### Computed values for crystals of space group Cmmm: lattice parameter c and density

This table lists the lattice parameter c and density of 7 crystals of space group Cmmm. All values were calculated with rVV10 in VASP 6.6.1.

```
crystal  c (Å)  density (g/cm³)
TiSi3O8  5.588            4.095
Si3SnO8  5.750            4.968
TiMo     4.339            7.352
WMo      4.525           14.248
Si3GeO8  5.543            4.607
Y2PF3    4.191            3.040
TaMo     4.518           13.285
```

Look at the lattice parameter c and density columns side by side. No clear trend appears in this set. Start with the extremes. WMo has the highest density in the table, at 14.248 g/cm³. Y2PF3 has the lowest, at 3.040 g/cm³.